The formation energy, band gap, density and volume per atom of crystals of space group F-43m

Each row of the table is one of 13 crystals of space group F-43m. The formation energy, band gap, density and volume per atom are given for each. The calculations used LDA and were run in the unnamed code.

| crystal | formation energy (eV/atom) | band gap (eV) | density (g/cm³) | volume per atom (Å³) |
|---|---|---|---|---|
| ZrNi5 | -0.3557 | 0.000 | 9.13 | 11.66 |
| LaNbAlPbO6 | -2.9128 | 0.000 | 8.02 | 11.63 |
| HfNi5 | -0.3687 | 0.000 | 11.33 | 11.53 |
| TiNi5 | -0.2606 | 0.000 | 8.63 | 10.95 |
| Si7Ge8Sn | 0.0380 | 0.350 | 4.31 | 21.56 |
| Ga2AsP | -0.3581 | 1.016 | 4.91 | 20.75 |
| Si7SnC8 | -0.0815 | 1.397 | 3.97 | 10.76 |
| MgZnIn4O8 | -1.9782 | 1.702 | 6.51 | 12.34 |
| LaTiAlPbO6 | -3.1496 | 2.524 | 7.76 | 11.07 |
| LaZrAlPbO6 | -3.1630 | 3.049 | 7.76 | 11.99 |
| LaHfAlPbO6 | -3.1912 | 3.105 | 9.04 | 11.89 |
| LaAlSnPbO6 | -2.6257 | 3.331 | 8.32 | 11.73 |
| MgZnAl4O8 | -3.1721 | 4.715 | 4.20 | 9.19 |

Start with the extremes. Si7Ge8Sn has the largest volume per atom in the table, at 21.56 Å³. MgZnAl4O8 has the smallest, at 9.19 Å³. In this table, knowing the formation energy of a crystal tells you little about its volume per atom. The two are not clearly linked.